Computed minimum direct gap, electron affinity and ionisation energy of films that contain phosphorus

Here we look at 6 films that contain phosphorus. For each one the table gives minimum direct gap, electron affinity and ionisation energy, calculated with vdW-DF-cx using VASP. Before these calculations, each structure had been relaxed with PBE.

```
crystal         crystal structure    film  minimum direct gap (eV)  electron affinity (eV)  ionisation energy (eV)
BaGaCuP2(100)               I-4m2   7.9 Å                    0.249                    3.51                    3.76
AlGaTlP3(010)                Imm2   8.0 Å                    1.088                    4.17                    5.26
AlIn2P3(11-20)               P3m1   8.2 Å                    1.521                    4.07                    5.51
AuPS4(100)                    I-4   9.8 Å                    0.916                    5.31                    5.95
Al5As2P3(100)                Imm2   4.0 Å                    2.198                    3.79                    5.95
AlPO4(001)                   P2_1  13.5 Å                    4.485                    3.42                    7.90
```

Compare the columns for ionisation energy and minimum direct gap. Where the ionisation energy is higher, the minimum direct gap is mostly larger too. The tendency does not hold everywhere. Take AuPS4(100) and AlIn2P3(11-20). The ionisation energy of AuPS4(100) is 5.95 eV and that of AlIn2P3(11-20) is 5.51 eV, so AuPS4(100) has the higher ionisation energy. Even so, the minimum direct gap of AuPS4(100) is smaller than that of AlIn2P3(11-20), 0.916 eV compared with 1.521 eV.